# Computed minimum direct gaps for a set of crystals that contain vanadium

Here we look at 9 crystals that contain vanadium. Their minimum direct gaps, as listed below, are results of calculations with LDA, performed in Quantum ESPRESSO. The geometry of each crystal was fixed in advance by a relaxation with r2SCAN. The mean atomic mass given in the table is not a result of the calculations. It follows directly from the chemical formula.

| crystal | structure | mean atomic mass (u) | minimum direct gap (eV) |
|---|---|---|---|
| V2O5 | Pbam | 26.0 | 1.25 |
| V2O5 | Pmmn | 26.0 | 2.06 |
| LiLaV2O7 | I-4m2 | 32.7 | 0.48 |
| V2Zn3O8 | Cmce | 32.8 | 2.74 |
| VCu3O4 | I-42m | 38.2 | 0.28 |
| LaVO4 | I4_1/amd | 42.3 | 2.98 |
| TaVO5 | Cmcm | 44.6 | 1.00 |
| TaVO5 | P2/m | 44.6 | 1.50 |
| TaVIr2O8 | Cmm2 | 62.0 | 0.42 |

Of the crystals in the table, LaVO4 has the largest minimum direct gap, 2.98 eV, and VCu3O4 has the smallest, 0.28 eV. We find no clear connection between minimum direct gap and mean atomic mass among these crystals.